10 crystals that contain barium were calculated with vdW-DF-cx in SIESTA. The table gives their formation energy, band gap, density and mean nearest-neighbour distance.

| crystal | structure | formation energy (eV/atom) | band gap (eV) | density (g/cm³) | mean nearest-neighbour distance (Å) |
|---|---|---|---|---|---|
| BaZrO3 | Imma | -3.6081 | 3.08 | 6.19 | 2.264 |
| BaSrNb2O6 | Fm-3m | -3.1751 | 0.00 | 6.27 | 2.200 |
| Ba3ZrSn2O9 | P4/mmm | -2.9128 | 1.02 | 6.73 | 2.255 |
| Ba2Br2O | Ibam | -2.8581 | 3.46 | 4.86 | 2.828 |
| Ba2SnO4 | I4/mmm | -2.6015 | 2.35 | 6.49 | 2.245 |
| BaS | CsCl type | -2.2835 | 1.44 | 5.10 | 3.297 |
| BaS | P6_3/mmc | -2.2285 | 2.87 | 3.59 | 3.082 |
| BaSrRu2O6 | Amm2 | -1.9837 | 0.00 | 6.88 | 2.121 |
| BaHfN2 | P4/nmm | -1.8114 | 1.12 | 8.05 | 2.224 |
| BaCuSb | P6_3/mmc | -0.7079 | 0.00 | 6.34 | 2.939 |

Crystals with a larger mean nearest-neighbour distance mostly have a lower density. The trend breaks for Ba3ZrSn2O9 and BaSrNb2O6. Although the mean nearest-neighbour distance of Ba3ZrSn2O9 is larger, at 2.255 Å against 2.200 Å, its density of 6.73 g/cm³ is higher than the 6.27 g/cm³ of BaSrNb2O6. BaCuSb and BaZrO3 also go against the tendency. The mean nearest-neighbour distance of BaCuSb is larger, 2.939 Å compared with 2.264 Å, while the density of BaCuSb is higher, 6.34 g/cm³ compared with 6.19 g/cm³ for BaZrO3.